Crystals that contain zinc: band gaps

The table below gives the band gaps of 6 crystals that contain zinc, which I calculated with PBEsol in GPAW. Before these calculations, I relaxed all structures with PBE+D3(BJ). The mean atomic mass needs no calculation. I derived it from the formula of each crystal.

| crystal | structure | mean atomic mass (u) | band gap (eV) |
|---|---|---|---|
| TiZnO3 | C2/m | 32.25 | 2.902 |
| ZnSnO3 | C2/m | 46.42 | 1.471 |
| MgZnSn2O4 | I4mm | 48.89 | 1.460 |
| ZnCd2SnO4 | Amm2 | 59.11 | 0.233 |
| ZnCdSn2O4 | I4mm | 59.90 | 0.758 |
| ZnSn3O4 | P4mm | 60.69 | 0.940 |

Of all entries, TiZnO3 shows the largest band gap (2.902 eV) and ZnCd2SnO4 the smallest (0.233 eV). On the whole, the mean atomic mass falls as the band gap rises, though not for every pair. ZnSn3O4 and ZnCd2SnO4 go against this: ZnSn3O4 has the larger band gap of the two (0.940 eV against 0.233 eV), yet its mean atomic mass is higher (60.69 u against 59.11 u).